**The minimum direct gaps of crystals of space group I-42m from calculation**

Calculations with GPAW 26.7.0 at the PBE level supply the minimum direct gaps of the 9 crystals of space group I-42m assembled in the table. The structures had been optimised beforehand with PBEsol, a different method from that of the present calculations. Mean atomic masses are included for reference and follow from the formulas rather than from any calculation.

| crystal | minimum direct gap (eV) | mean atomic mass (u) |
|---|---|---|
| Zr3TiO8 | 3.55 | 37.5 |
| KLaTi2O6 | 2.03 | 37.0 |
| ScTi2AgO6 | 1.79 | 34.5 |
| TiCu4S4 | 1.75 | 47.8 |
| LiGa2AgS4 | 1.56 | 47.8 |
| In2CdSe4 | 0.81 | 94.0 |
| Zr3TiS8 | 0.76 | 48.2 |
| Zr3HfSe8 | 0.65 | 90.3 |
| Zr3TiSe8 | 0.35 | 79.4 |

In most of these crystals a larger minimum direct gap is matched by a lower mean atomic mass, although this holds as a tendency rather than a rule. One pair that goes against it is Zr3TiO8 and ScTi2AgO6. Although Zr3TiO8 has the larger minimum direct gap, 3.55 eV compared with 1.79 eV, its mean atomic mass of 37.5 u is higher than the 34.5 u of ScTi2AgO6. It should be kept in mind that such calculations cannot establish whether every one of these crystals can actually be made, and some are known only on paper.